Comparing crystals that contain iridium by volume per atom and density

Here we collect 10 crystals that contain iridium and their volume per atom and density. Every value was calculated with rev-vdW-DF2, using VASP.

| crystal | structure | volume per atom (Å³) | density (g/cm³) |
|---|---|---|---|
| IrRu | WC type | 13.945 | 17.462 |
| Ni2Ir2SiGe | P4mm | 12.941 | 12.886 |
| IrO2 | rutile | 10.825 | 11.465 |
| IrTeO | P3m1 | 16.910 | 10.992 |
| NiIrSiGe | Pm | 14.081 | 10.367 |
| IrTe2 | CdI2 type | 24.616 | 10.060 |
| Al3NiCuIr | P4mm | 12.890 | 8.490 |
| IrTe6I3 | R-3c | 34.386 | 6.464 |
| MgIrAs2 | R3m | 23.647 | 6.432 |
| IrTe6Cl3 | R-3c | 29.208 | 6.050 |

The highest density in the table belongs to IrRu (17.462 g/cm³), the lowest density to IrTe6Cl3 (6.050 g/cm³). There is a rough trend that the density is lower where the volume per atom is larger.

IrTeO and Al3NiCuIr go the other way. Although the volume per atom of IrTeO (16.910 Å³) is larger than that of Al3NiCuIr (12.890 Å³), the density of IrTeO (10.992 g/cm³) is higher than that of Al3NiCuIr (8.490 g/cm³). IrTeO has the larger volume per atom, yet it is still the denser crystal. That comes down to atomic mass: on average its atoms weigh 111.9 u, while those of Al3NiCuIr weigh 65.9 u. The volume per atom hardly differs between IrRu (13.945 Å³) and NiIrSiGe (14.081 Å³). The density does, though: 17.462 g/cm³ for IrRu, 10.367 g/cm³ for NiIrSiGe. Calculations like these don't tell us whether all of these crystals can actually be made, and some of them exist only on paper.